# Films with (0001) faces that contain gold: surface energy and mean nearest-neighbour distance

Here we look at 8 films with (0001) faces that contain gold. Their surface energy and mean nearest-neighbour distance were calculated with EAM in LAMMPS 22 Jul 2025 and are given in the table.

| crystal | crystal structure | film | surface energy (J/m²) | mean nearest-neighbour distance (Å) |
|---|---|---|---|---|
| Ag2Au(0001) | CdI2 type | 14.5 Å | 0.78 | 2.8534 |
| Ag3Au2(0001) | R-3m | 11.8 Å | 0.78 | 2.8508 |
| Ag3Au(0001) | P6_3/mmc | 4.8 Å | 0.93 | 2.7605 |
| Ag2Au7(0001) | P-31m | 14.2 Å | 1.04 | 2.8183 |
| AgAu2(0001) | CdI2 type | 14.1 Å | 1.12 | 2.8407 |
| CuAu2(0001) | P-3m1 | 19.9 Å | 1.19 | 2.6381 |
| Au(0001) | hcp | 4.8 Å | 1.19 | 2.7243 |
| Cu9Au2Pt(0001) | P-3m1 | 19.2 Å | 1.33 | 2.5888 |

Crystals with a larger mean nearest-neighbour distance mostly have a lower surface energy. Not every pair fits. AgAu2(0001) has a mean nearest-neighbour distance of 2.8407 Å and Ag3Au(0001) one of 2.7605 Å, so the mean nearest-neighbour distance of AgAu2(0001) is larger, but the surface energy of AgAu2(0001) is higher: 1.12 J/m², compared with 0.93 J/m² for Ag3Au(0001).